## Calculated Poisson's ratio and lattice parameter b of crystals of space group Imma

Listed below are the Poisson's ratio and lattice parameter b of 10 crystals of space group Imma. None of the values is taken from experiment: each was calculated with PBE, with the unnamed code used for the runs.

```
crystal	Poisson's ratio	b (Å)
MgGa2O4	0.2765	5.980
MgZnSnO4	0.3277	6.176
Mg2SnO4	0.2790	6.289
In2SiGeO7	0.3257	6.967
ZnCdSiS4	0.3456	7.294
CrAlCdS4	0.3156	7.332
YAlO3	0.2748	7.504
La2ZrHfO7	0.2724	7.671
SnSeS	0.2373	7.788
Cd2AgCCl	0.3526	9.081
```

At one end of the range lies Cd2AgCCl, whose Poisson's ratio of 0.3526 is the highest in the table. At the other end lies SnSeS, with 0.2373. If the crystals are sorted by Poisson's ratio, the values of lattice parameter b show no recognisable trend.